The table below contains 11 crystals that contain silicon, together with their minimum direct gap, mean nearest-neighbour distance and elastic constant C44 as calculated in the unnamed code with PBEsol.

| crystal | minimum direct gap (eV) | mean nearest-neighbour distance (Å) | C44 (GPa) |
|---|---|---|---|
| Si4GeC5 (I-4) | 1.970 | 1.894 | 231 |
| Mg2SiGeO6 (R3) | 4.801 | 1.853 | 92 |
| MgCu2SiS4 (I-42m) | 1.643 | 2.217 | 41 |
| Cd2SiGeN4 (I-4) | 1.626 | 1.893 | 116 |
| GaAuSiSe4 (I-4) | 1.073 | 2.359 | 27 |
| Sr2HfSiO6 (Fm-3m) | 4.292 | 2.015 | 123 |
| Si13C (R3) | 1.197 | 2.189 | 62 |
| Sr3TaAl3Si2O14 (P321) | 4.702 | 1.811 | 60 |
| GaAgSiSe4 (I-4) | 1.705 | 2.356 | 26 |
| TiSiO4 (I-4m2) | 2.434 | 1.797 | 87 |
| TiSiO4 (P-3m1) | 3.332 | 1.688 | 21 |

In this set of crystals, the minimum direct gap does not follow the elastic constant C44 in any recognizable way. Among the crystals listed, 3 contain germanium. Their mean elastic constant C44 is 146 GPa, compared with 56 GPa for the rest.